For each of 14 crystals of three elements, the file records the volume per atom and density as calculated with PET-OMat-S+D3(BJ) using UPET.

```
crystal           volume per atom (Å³)  density (g/cm³)
Al2Ga3Sb5 (R3m)                 28.952              5.0
ZrSi3O8 (Pmmm)                   9.261              4.5
Mg6SeS5 (P-62m)                 17.652              3.0
Al3SbAs2 (Imm2)                 24.747              3.9
ThTe2I2 (C2/m)                  38.427              6.4
Zn3TeSe2 (I-4m2)                24.468              5.4
AlAsO4 (P3_121)                 13.771              3.3
AlInP2 (Pmc2_1)                 22.683              3.7
ZrHf3O8 (C222)                  14.074              7.4
Mo2SeS3 (Cm)                    18.032              5.6
B2SbAs (R3m)                    15.749              5.8
ZnSnS3 (R3c)                    20.062              4.6
Ga3InO6 (Cm)                    11.679              6.0
ZrSeS (C2/m)                    23.231              4.8
```

ZrHf3O8 has the highest density of all entries, at 7.4 g/cm³. At the other end is Mg6SeS5, with 3.0 g/cm³. No consistent link between density and volume per atom is apparent in these data. A density in g/cm³ is 1.6605 times the mean atomic mass in u divided by the volume per atom in Å³.